For 9 crystals of space group P31m that contain nitrogen, I calculated the lattice parameter a and effective electron mass with PBE, using VASP 6.6.1. The values are collected below.

| crystal | a (Å) | electron mass (mₑ) |
|---|---|---|
| Al3GaB2N6 | 5.13 | 0.42 |
| B6As5N | 5.64 | 0.34 |
| B6P5N | 5.37 | 0.34 |
| Al5GaN6 | 5.44 | 0.28 |
| Y3Sc2Al6InN12 | 5.87 | 0.28 |
| Y3ScAl6In2N12 | 5.87 | 0.26 |
| Sc3GaIn2N6 | 6.08 | 0.20 |
| Al3GaIn2P5N | 6.68 | 0.18 |
| Al3GaIn2N6 | 5.69 | 0.17 |

- Of the crystals listed, Al3GaIn2P5N has the largest lattice parameter a, at 6.68 Å, while Al3GaB2N6 has the smallest, at 5.13 Å.
- The lattice parameter a and the effective electron mass broadly move in opposite directions. Crystals with a larger lattice parameter a mostly have a smaller effective electron mass.
- An exception is Sc3GaIn2N6: its lattice parameter a (6.08 Å) is larger than that of Al3GaIn2N6 (5.69 Å), yet its effective electron mass (0.20 mₑ) is larger than that of Al3GaIn2N6 (0.17 mₑ).
- Of the crystals listed, 5 contain indium. Their mean lattice parameter a is 6.04 Å, while the others have a mean of 5.39 Å.